Calculated values of the change in volume per atom, substitution energy and distance to the site's neighbours for 16 silicon-doped crystals are collected in the table. The calculations used MACE-MPA-0 in MACE 0.3.16.

```
crystal      crystal structure                      defect  change in volume (%)  substitution energy (eV)  mean distance to neighbours (Å)
GaAg3               Cu3Au type  Si-doped, cell of 32 atoms                -0.425                      0.85                            2.899
Ti6AlInC2               P4/mmm  Si-doped, cell of 40 atoms                -0.656                     -0.33                            2.873
SrMg2N2                   P4mm  Si-doped, cell of 40 atoms                 3.011                      1.60                            2.712
PdGe                      Pnma  Si-doped, cell of 32 atoms                -0.711                     -0.15                            2.619
In4SbP3                  P-43m  Si-doped, cell of 32 atoms                -1.595                      0.53                            2.578
Al2Ga2SbAs3               Amm2  Si-doped, cell of 48 atoms                -0.371                      1.34                            2.477
Sc4AlInN6                   C2  Si-doped, cell of 48 atoms                 3.586                      5.58                            2.472
InN                   wurtzite  Si-doped, cell of 36 atoms                 2.830                      2.02                            2.470
Mn2As                   P4/nmm  Si-doped, cell of 24 atoms                -1.265                     -0.27                            2.463
Ga3AlAs4                  P3m1  Si-doped, cell of 32 atoms                -1.085                      1.04                            2.433
Fe6Ge2B                  P-62m  Si-doped, cell of 27 atoms                -1.196                     -0.80                            2.410
Ta4NbC5                   R-3m  Si-doped, cell of 40 atoms                 2.058                      2.82                            2.400
Ga4PN3                   P-43m  Si-doped, cell of 32 atoms                 3.223                      1.92                            2.356
Cr3Ge2                   P-6m2  Si-doped, cell of 30 atoms                -0.875                     -0.33                            2.339
Ca2Be4As3P                  Cm  Si-doped, cell of 50 atoms                -0.077                      1.62                            2.300
Ga5InN6                     R3  Si-doped, cell of 24 atoms                -1.916                     -1.13                            1.788
```

Comparing the distance to the site's neighbours with the change in volume per atom does not reveal any clear pattern here. Similar distance to the site's neighbours does not mean similar change in volume per atom. For Si-doped Al2Ga2SbAs3 and Si-doped Sc4AlInN6 the distance to the site's neighbours is 2.477 Å and 2.472 Å, the change in volume per atom -0.371 % and 3.586 %.

All defects here are neutral. Their energies refer to atoms exchanged with the pure elements.